# Density of states near the Fermi level and maximum atomic spin moment of point defects in crystals that contain manganese

Listed below are 10 point defects in crystals that contain manganese with their density of states near the Fermi level and maximum atomic spin moment, as calculated with PBEsol in VASP. Before these calculations, all structures had been relaxed using PBE.

| crystal | crystal structure | defect | DOS within 0.4 eV of the Fermi level (states/eV per atom) | max. spin moment of an atom (μB) |
|---|---|---|---|---|
| Mn2HN | R-3m | N vacancy, cell of 27 atoms | 0.68 | 1.985 |
| MnIr | P4/mmm | Co-doped, cell of 32 atoms | 1.09 | 2.381 |
| Mn3Co3Sn2 | Amm2 | 16.7% Ti | 1.08 | 2.759 |
| MnNi3 | Cu3Au type | Cr-doped, cell of 32 atoms | 1.09 | 3.254 |
| Mn2FeCo3Ni6 | Pmm2 | 16.7% Li | 1.11 | 3.163 |
| MnGaCo2 | Heusler | Ga-on-Co antisite, cell of 32 atoms | 0.63 | 2.773 |
| VMnB4 | Pmmm | Mn vacancy, cell of 23 atoms | 0.41 | 2.017 |
| Mn2CoCuSb2 | R3m | Co vacancy, cell of 23 atoms | 0.40 | 3.894 |
| Mn2P | P-62m | 16.7% Se | 0.89 | 2.754 |
| Mn3Co3Pt2 | P4mm | 12.5% Au | 1.10 | 3.506 |

The maximum atomic spin moment of a crystal here gave no useful indication of its density of states near the Fermi level. Of the crystals listed, Mn2FeCo3Ni6 with 16.7% Li had the highest density of states near the Fermi level, 1.11 states/eV per atom, and the Co vacancy in Mn2CoCuSb2 had the lowest density of states near the Fermi level, 0.40 states/eV per atom.